Below, elastic constant C33 and Young's modulus for 12 crystals that contain gold. All of it was calculated in UPET 0.3.1 at the PET-OMat-S level.

```
crystal     structure  C33 (GPa)  Young's modulus (GPa)
V2CuAuS4        P-6m2     357.02                 105.69
Au3Pt4            R3m     248.91                  88.80
La2AgAuSb4      P-4m2      76.74                  82.47
Au5Pd3           P4mm     165.44                  73.78
Fe3Au3O8          R32     164.52                  69.05
Ag5Au4         I4/mmm     124.30                  63.36
Au5Sb             R32     141.46                  50.29
AgAu2Sb         P-6m2     141.43                  31.06
BaTaAl4Au4       P4mm     100.47                  27.08
Au3PS3            R3c      37.07                  20.99
AuSn2Sb         P-3m1      73.99                  18.71
InAu2BiSb2        R3m      57.74                  12.65
```

V2CuAuS4 has the highest Young's modulus in the table, 105.69 GPa, while InAu2BiSb2 has the lowest, 12.65 GPa. Sort by elastic constant C33 and the Young's modulus mostly climbs along, though a few crystals step out of line. Au5Sb breaks this: its elastic constant C33 is higher than that of La2AgAuSb4, 141.46 GPa against 76.74 GPa, yet its Young's modulus is lower, 50.29 GPa against 82.47 GPa.

Calculations of this kind cannot show whether each of these crystals can be made, and some of them exist only on paper.